Computed minimum direct gaps of crystals that contain arsenic

We calculated the minimum direct gaps of 9 crystals that contain arsenic with r2SCAN, using GPAW, and collected the results in the table below. The mean atomic mass column is derived from the formula alone and is not part of the computed results.

| crystal | minimum direct gap (eV) | mean atomic mass (u) |
|---|---|---|
| Al2In4B2Sb3As5 (C2) | 0.17 | 79.7 |
| Zn3As2 (P4_2/nmc) | 0.23 | 69.2 |
| AlGa4InAs6 (P3m1) | 0.57 | 72.5 |
| AlGa2InAs4 (Pm) | 0.68 | 72.6 |
| K4ZnAs2 (R-3m) | 1.21 | 53.1 |
| Bi3AsSe3 (R3m) | 1.69 | 134.1 |
| Al4As3P (Amm2) | 1.77 | 45.5 |
| NaLi2As (Heusler) | 2.26 | 27.9 |
| YAsO4 (I4_1/a) | 4.85 | 38.0 |

The largest minimum direct gap in the table belongs to YAsO4 (4.85 eV), and the smallest to Al2In4B2Sb3As5 (0.17 eV). Crystals with a larger minimum direct gap tend to have a lower mean atomic mass, though not in every case. For Bi3AsSe3 against Zn3As2 it works the other way: the larger minimum direct gap belongs to Bi3AsSe3 (1.69 eV against 0.23 eV), but the mean atomic mass of Bi3AsSe3 is higher (134.1 u against 69.2 u). The 3 crystals that contain indium have a mean minimum direct gap of 0.47 eV, compared with 2.00 eV for the others.